### Worked example: static permittivity and formation energy of crystals of space group P-4m2

We look at 12 crystals of space group P-4m2. The table gives their static permittivity and formation energy. The values were calculated in VASP 6.6.1 with PBE.

```
crystal     static relative permittivity  formation energy (eV/atom)
Be2SeS                               7.6                       -0.91
MgZnO2                               7.7                       -2.04
GeSnC14                              7.9                        1.01
SiGeC6                               9.0                        0.62
GaAlN2                               9.6                       -0.92
K3NaSe2                              9.8                       -1.06
GeSiC2                              10.8                        0.06
Al2Ga3InN6                          10.9                       -0.64
ScAlN2                              11.3                       -1.40
SiSnC2                              12.5                        0.35
Nb2AsPO10                           13.3                       -2.21
YGaN2                               14.0                       -0.79
```

YGaN2 has the highest static permittivity in the table, 14.0. The lowest static permittivity belongs to Be2SeS, with 7.6. Compare the static permittivity with the formation energy. No clear pattern appears.